**Crystals that contain nickel: calculated net spin moments per atom**

Using PBE as implemented in GPAW, we computed the net spin moments per atom of 16 crystals that contain nickel. The table below summarizes these values. The mean atomic mass in the table is not a calculated result, but follows directly from the chemical formula.

```
crystal,mean atomic mass (u),net moment per atom (μB)
NiO (I-4m2),37,0.000
NiSe (rock salt),69,0.000
CoNiO2 (Pmmm),37,0.000
NiSnP2O8 (C2/m),31,0.167
NiAu (WC type),128,0.191
Sr2NiTeO6 (I4/m),46,0.200
Al2CoNi (Heusler),43,0.209
Ni5CuRu (P-6m2),65,0.330
Ni3O2F4 (Pmn2_1),32,0.451
NiPO4 (P3_121),26,0.500
NiPd (P3m1),83,0.530
CoNiPd2 (P-6m2),83,0.828
MgFe4NiO8 (R3m),31,0.846
Fe3Ni2 (R-3m),57,1.869
Fe3Ni (Cu3Au type),57,2.058
Mn4FeNi5 (P4/mmm),57,2.115
```

The 4 crystals that contain iron have a mean net spin moment per atom of 1.722 μB, while the others average 0.284 μB. Within this table, the net spin moment per atom and the mean atomic mass show no clear relation to each other.